## Calculated band gap, density and volume per atom across crystals of three elements

We compute the band gap, density and volume per atom of 10 crystals of three elements with AM05, using SIESTA, and collect the results in the table.

| crystal | structure | band gap (eV) | density (g/cm³) | volume per atom (Å³) |
|---|---|---|---|---|
| VSbO5 | Pm | 0.4 | 4.721 | 12.698 |
| Mg2SnO4 | spinel | 1.8 | 4.731 | 11.597 |
| YNbO4 | P2/c | 3.3 | 5.612 | 12.122 |
| ZrCdO3 | R3c | 2.6 | 6.439 | 12.978 |
| Ti2HgN2 | P4mm | 0.0 | 6.883 | 15.648 |
| Sr2WO4 | I4/mmm | 0.0 | 7.143 | 14.050 |
| TiCoSb | half-Heusler | 1.2 | 7.718 | 16.392 |
| Ni4Te3Se | P-6m2 | 0.0 | 8.369 | 17.275 |
| InNi9Sn2 | P-6m2 | 0.0 | 9.092 | 13.400 |
| InCuAg2 | I-4m2 | 0.0 | 9.968 | 16.413 |

Splitting the table, we find a mean band gap of 1.6 eV for the 5 crystals that contain oxygen and of 0.2 eV for all others. A larger band gap tends to go with a smaller volume per atom in this set. An exception is TiCoSb, whose band gap of 1.2 eV is larger than that of InNi9Sn2 (0.0 eV), while its volume per atom, 16.392 Å³, is larger than that of InNi9Sn2, 13.400 Å³.

As is usual for AM05, the calculated band gaps tend to fall below measured values.